This table holds calculated values for 6 films with (11-20) faces. It gives their ionisation energy, minimum direct gap and electron affinity. HSEsol in VASP 6.6.1 was used. The structures come from an earlier relaxation with PBEsol.

| crystal | crystal structure | film | ionisation energy (eV) | minimum direct gap (eV) | electron affinity (eV) |
|---|---|---|---|---|---|
| KNaI2(11-20) | R-3m | 7.1 Å | 6.007 | 4.18 | 1.83 |
| Al2CO(11-20) | P-6m2 | 5.2 Å | 5.418 | 3.43 | 2.75 |
| SnPbSe2(11-20) | R-3m | 4.3 Å | 5.085 | 1.89 | 3.35 |
| Cd2HgTe2Se(11-20) | P3m1 | 6.8 Å | 5.757 | 1.89 | 3.86 |
| ZnHgSeS(11-20) | P3m1 | 8.0 Å | 6.261 | 2.13 | 4.13 |
| BiSb(11-20) | R3m | 8.9 Å | 4.602 | 0.59 | 4.29 |

Crystals with a larger minimum direct gap mostly have a smaller electron affinity. Compare ZnHgSeS(11-20) and SnPbSe2(11-20). ZnHgSeS(11-20) has a larger minimum direct gap, 2.13 eV against 1.89 eV. Yet its electron affinity is larger, 4.13 eV against 3.35 eV. The largest value of the electron affinity is 4.29 eV, for BiSb(11-20). The smallest is 1.83 eV, for KNaI2(11-20). The mean electron affinity is 3.78 eV for the crystals that contain selenium. There are 3 of them. The mean for all other crystals is 2.96 eV.